The table that follows reports the substitution energy and density of states near the Fermi level of 7 point defects in crystals that contain silicon, each calculated with LDA in GPAW 26.7.0.

| crystal | crystal structure | defect | substitution energy (eV) | DOS within 0.4 eV of the Fermi level (states/eV per atom) |
|---|---|---|---|---|
| NbSiC2 | P6_3mc | Ta-doped, cell of 32 atoms | -0.117 | 0.4 |
| CoSi2 | fluorite | Ni-doped, cell of 24 atoms | 0.082 | 0.3 |
| Si5Sn3 | R3m | As-doped, +1.6% biaxial strain in the (0001) plane, cell of 32 atoms | 0.094 | 0.1 |
| WSiGe | Cmmm | Ga-doped, cell of 36 atoms | 0.317 | 0.2 |
| TiMoSi2 | Pmm2 | In-doped, cell of 32 atoms | 1.547 | 0.5 |
| CoNiSi4 | R-3m | In-doped, cell of 24 atoms | 1.847 | 0.2 |
| HfTi3Si8 | C222 | Mg-doped, cell of 24 atoms | 2.737 | 0.3 |

Within this table, the density of states near the Fermi level and the substitution energy show no clear relation to each other. Of all the entries, Mg-doped HfTi3Si8 reaches the highest substitution energy, 2.737 eV, whereas Ta-doped NbSiC2 shows the lowest, -0.117 eV.

Each defect is taken as neutral, and its energy refers to exchange of atoms with the pure elements.